**Calculated mean nearest-neighbour distance, electron affinity and ionisation energy of sheets that contain sulfur**

Listed below are the mean nearest-neighbour distance, electron affinity and ionisation energy of 12 sheets that contain sulfur, each of them calculated at the PBE+D3(BJ) level with the unnamed plane-wave code.

| crystal | form | mean nearest-neighbour distance (Å) | electron affinity (eV) | ionisation energy (eV) |
|---|---|---|---|---|
| Re2WMo2S10 | single layer | 2.383 | 4.351 | 4.65 |
| GaS | 3 layers | 2.342 | 3.917 | 5.80 |
| ZrHf2S6 | single layer | 2.546 | 5.211 | 6.36 |
| Sb4Se3S3 | 2 layers | 2.724 | 4.961 | 5.29 |
| WMoS4 | single layer | 2.405 | 4.019 | 5.81 |
| SnS2 | 5 layers | 2.584 | 5.223 | 6.59 |
| WSeS | 3 layers | 2.453 | 3.861 | 4.94 |
| Hf4Se3S5 | single layer | 2.574 | 5.155 | 5.87 |
| WS2 | turned 180°, S over a hollow | 2.409 | 3.843 | 5.28 |
| MoS2 | 3 layers | 2.401 | 4.305 | 5.30 |
| PtSnSe2S2 | 2 layers | 2.479 | 4.818 | 5.33 |
| Pt3Se4S2 | single layer | 2.450 | 4.341 | 5.88 |

- Within this set, Sb4Se3S3 has the largest mean nearest-neighbour distance, at 2.724 Å, whereas GaS has the smallest mean nearest-neighbour distance, at 2.342 Å.
- On the whole, crystals with a larger mean nearest-neighbour distance also tend to have a larger electron affinity, although the tendency is not without exceptions.
- The comparison between WSeS and Re2WMo2S10 does not fit this picture. The mean nearest-neighbour distance of WSeS is 2.453 Å, larger than the 2.383 Å of Re2WMo2S10, but the electron affinity of WSeS is smaller, at 3.861 eV compared with 4.351 eV.